Results for films with (11-20) faces: band gap and surface energy

This table holds calculated values of the band gap and surface energy for 11 films with (11-20) faces, obtained with PBEsol in the unnamed code.

<table>
<tr><th>crystal</th><th>crystal structure</th><th>film</th><th>band gap (eV)</th><th>surface energy (J/m²)</th></tr>
<tr><td>Si3C(11-20)</td><td>R3m</td><td>8.5 Å</td><td>0.0</td><td>1.04</td></tr>
<tr><td>HfMoN2(11-20)</td><td>P-6m2</td><td>5.9 Å</td><td>0.0</td><td>1.88</td></tr>
<tr><td>CoNiSi4(11-20)</td><td>R-3m</td><td>5.7 Å</td><td>0.0</td><td>1.86</td></tr>
<tr><td>Co3Ni2Ru(11-20)</td><td>P3m1</td><td>5.1 Å</td><td>0.0</td><td>2.92</td></tr>
<tr><td>ZnBeS2(11-20)</td><td>R3m</td><td>9.0 Å</td><td>2.6</td><td>0.52</td></tr>
<tr><td>InCdSbS(11-20)</td><td>R3m</td><td>8.8 Å</td><td>1.2</td><td>0.30</td></tr>
<tr><td>In2S3(11-20)</td><td>R-3c</td><td>9.9 Å</td><td>0.6</td><td>0.55</td></tr>
<tr><td>TiV3Al2C2(11-20)</td><td>P3m1</td><td>7.3 Å</td><td>0.0</td><td>3.02</td></tr>
<tr><td>HfTiCN(11-20)</td><td>R3m</td><td>9.4 Å</td><td>0.0</td><td>3.41</td></tr>
<tr><td>CuSiAsS(11-20)</td><td>R3m</td><td>5.6 Å</td><td>0.0</td><td>0.65</td></tr>
<tr><td>GaInS3(11-20)</td><td>R3c</td><td>12.7 Å</td><td>1.4</td><td>0.26</td></tr>
</table>

The surface energy is highest for HfTiCN(11-20), at 3.41 J/m², and lowest for GaInS3(11-20), at 0.26 J/m². On the whole, the band gap falls as the surface energy rises, with some exceptions. ZnBeS2(11-20) and InCdSbS(11-20) go against this tendency: ZnBeS2(11-20) has the higher surface energy (0.52 J/m² against 0.30 J/m²), yet its band gap is larger (2.6 eV against 1.2 eV). The mean surface energy is 0.46 J/m² among the 5 crystals that contain sulfur and 2.35 J/m² among the others.